Band gaps of crystals of space group R3c that contain oxygen

The rows hold 12 crystals of space group R3c that contain oxygen. Their band gaps are calculated values, obtained with PBE in GPAW. PBEsol was used for the relaxation that preceded these calculations. The mean atomic mass was not computed. It is read off the chemical formula.

```
crystal,mean atomic mass (u),band gap (eV)
MgSiO3,20,5.5
LuAlO3,50,5.4
ScAlO3,24,4.7
ScGaO3,33,4.0
HfZnO3,58,3.7
LuGaO3,59,3.5
MgTiO3,24,3.5
AlBiO3,57,2.8
NaTaO3,50,2.8
CdTiO3,42,2.6
BiFeO3,63,0.9
NiBiO3,63,0.0
```

Sort the rows by band gap, and the mean atomic mass mostly falls. LuAlO3 and MgTiO3 go against this. LuAlO3 has the larger band gap (5.4 eV against 3.5 eV) but the higher mean atomic mass (50 u against 24 u).